The table below gives the volume per atom and minimum optical phonon frequency of 13 crystals of space group I4/mmm, which I calculated with WC in SIESTA. I did not calculate the mean atomic mass. It follows from the chemical formula.

<table>
<tr><th>crystal</th><th>mean atomic mass (u)</th><th>volume per atom (Å³)</th><th>min. optical phonon at Γ (cm⁻¹)</th></tr>
<tr><td>MgC2</td><td>16</td><td>12.00</td><td>222.7</td></tr>
<tr><td>Li2P2C</td><td>18</td><td>23.92</td><td>81.5</td></tr>
<tr><td>Ca2SiO4</td><td>25</td><td>10.61</td><td>204.4</td></tr>
<tr><td>Nb2S5</td><td>49</td><td>34.04</td><td>−51.8</td></tr>
<tr><td>BaLi2Se2</td><td>62</td><td>22.73</td><td>72.2</td></tr>
<tr><td>Ag5Cl4F</td><td>70</td><td>20.18</td><td>−38.0</td></tr>
<tr><td>Ta2S5</td><td>75</td><td>33.51</td><td>−60.5</td></tr>
<tr><td>Bi2SeO2</td><td>106</td><td>18.79</td><td>52.8</td></tr>
<tr><td>Cd3Te2Se</td><td>112</td><td>25.94</td><td>17.5</td></tr>
<tr><td>Sn3Te2Se</td><td>115</td><td>30.30</td><td>−35.4</td></tr>
<tr><td>BaHg2As2</td><td>138</td><td>24.99</td><td>48.6</td></tr>
<tr><td>BaAu2Se2</td><td>138</td><td>24.05</td><td>−31.6</td></tr>
<tr><td>HfAu2</td><td>191</td><td>18.01</td><td>106.9</td></tr>
</table>

MgC2 has the highest minimum optical phonon frequency in the table, at 222.7 cm⁻¹, and Ta2S5 the lowest, at −60.5 cm⁻¹. On the whole, the minimum optical phonon frequency falls as the volume per atom rises, though not for every pair. BaHg2As2 and Ag5Cl4F go against this: BaHg2As2 has the larger volume per atom of the two (24.99 Å³ against 20.18 Å³), yet its minimum optical phonon frequency is higher (48.6 cm⁻¹ against −38.0 cm⁻¹). A negative frequency in the table below is an imaginary one, and it shows that the structure is not stable in this arrangement.